The table below lists minimum direct gap, density and volume per atom for 18 crystals that contain boron, all calculated with r2SCAN+D3(BJ) in VASP 6.6.1.

| crystal | structure | minimum direct gap (eV) | density (g/cm³) | volume per atom (Å³) |
|---|---|---|---|---|
| B4PN3 | P-6m2 | 0.21 | 2.25 | 10.7 |
| B4AsN3 | P-6m2 | 0.22 | 2.91 | 11.4 |
| AlB3P4 | Pmm2 | 0.56 | 2.12 | 17.9 |
| InBP2 | P-4m2 | 0.67 | 4.43 | 17.6 |
| GaB7P8 | Pmm2 | 0.78 | 2.38 | 17.2 |
| GaB5P3N3 | Amm2 | 0.80 | 2.73 | 13.1 |
| InBPN | P-6m2 | 0.98 | 4.09 | 17.3 |
| AlB2N3 | P-3m1 | 1.11 | 2.27 | 11.0 |
| GaB3AsN3 | Pmm2 | 1.16 | 3.73 | 12.2 |
| AlGa2BAs4 | Pmm2 | 1.25 | 4.11 | 24.1 |
| AlB2N3 | R32 | 1.79 | 2.38 | 10.5 |
| Al4B4PN7 | Pmm2 | 1.96 | 2.39 | 12.2 |
| Al2GaBN4 | Amm2 | 2.37 | 2.94 | 13.5 |
| BPS4 | I222 | 2.51 | 2.18 | 21.6 |
| BTe | R-3m | 2.70 | 5.56 | 20.7 |
| BP | zinc blende | 3.67 | 3.02 | 11.5 |
| InB6N7 | Fmm2 | 3.89 | 3.37 | 9.8 |
| AlB5N6 | P-62m | 4.47 | 2.41 | 9.5 |

There's no obvious connection between density and volume per atom in these numbers. Recall that density is just mean atomic mass over volume per atom. In u and Å³, the factor 1.6605 turns this into g/cm³. Similar density doesn't guarantee similar volume per atom. For InBPN and AlGa2BAs4, the density is 4.09 g/cm³ and 4.11 g/cm³, while the volume per atom is 17.3 Å³ and 24.1 Å³. The largest volume per atom in the table belongs to AlGa2BAs4 at 24.1 Å³, and the smallest to AlB5N6 at 9.5 Å³. Mean volume per atom: 11.9 Å³ for the 11 crystals that contain nitrogen, 18.7 Å³ for all the others.